# Calculated maximum gap near the Fermi level and change in volume per atom of point defects in crystals that contain zinc

Below are the maximum gap near the Fermi level and change in volume per atom of 13 point defects in crystals that contain zinc. They were calculated, not measured. The method was r2SCAN, and the program was the unnamed code.

| crystal | crystal structure | defect | max. gap near the Fermi level (eV) | change in volume (%) |
|---|---|---|---|---|
| ZnSb | Pbca | Ge-doped, cell of 32 atoms | 0.306 | -1.43 |
| ZnCdSi2P4 | I-4 | Ga-doped, cell of 40 atoms | 1.677 | 0.06 |
| ZnSiN2 | I-42d | Mg-doped, cell of 40 atoms | 3.806 | 0.31 |
| Zn3P2 | P4_2/nmc | Au-doped, cell of 40 atoms | 0.482 | 0.39 |
| ZnTe | wurtzite | Ag-doped, cell of 36 atoms | 1.689 | 0.39 |
| ZnAl2O4 | spinel | Ga-doped, cell of 56 atoms | 4.647 | 0.59 |
| MgZnO2 | Pmc2_1 | 12.5% Ga | 2.495 | 0.96 |
| ZnCu2SiS4 | Pmn2_1 | Se-doped, cell of 32 atoms | 1.707 | 1.06 |
| ZnCu2SiSe4 | I-4 | Ga-doped, cell of 32 atoms | 0.783 | 1.42 |
| ZnO | wurtzite | Au-doped, cell of 36 atoms | 0.681 | 1.58 |
| MgZn2O3 | Pmm2 | 12.5% Ag | 1.306 | 2.52 |
| Mg3Zn2O5 | Immm | In-doped, cell of 50 atoms | 3.092 | 2.61 |
| Mg2Zn3S5 | R3m | 6.67% Br | 2.732 | 3.66 |

The change in volume per atom and the maximum gap near the Fermi level show no clear relation in this table.